### The band gap and effective hole mass of crystals that contain lithium

The table lists the band gap and effective hole mass of 7 crystals that contain lithium, calculated with rev-vdW-DF2 in CP2K. All structures used here had previously been relaxed with r2SCAN. The mean atomic mass is not a result of the calculations but follows from the formula.

| crystal | structure | band gap (eV) | hole mass (mₑ) | mean atomic mass (u) |
|---|---|---|---|---|
| Cs3RbLi2In2I12 | R3m | 1.0 | 0.94 | 112.53 |
| Cs3RbLi2In2Br12 | R3m | 2.1 | 1.24 | 84.33 |
| CsLiSn4Cl10 | I422 | 2.9 | 1.57 | 60.57 |
| KLiSn4Cl10 | I422 | 2.9 | 1.26 | 54.71 |
| NaLiSn4Cl10 | I422 | 2.7 | 1.15 | 53.70 |
| Li5Cl2F3 | R-3m | 4.6 | 0.86 | 16.26 |
| LiCO2 | P2_1/c | 3.4 | 1.77 | 12.74 |

No clear relation between mean atomic mass and effective hole mass emerges from the table.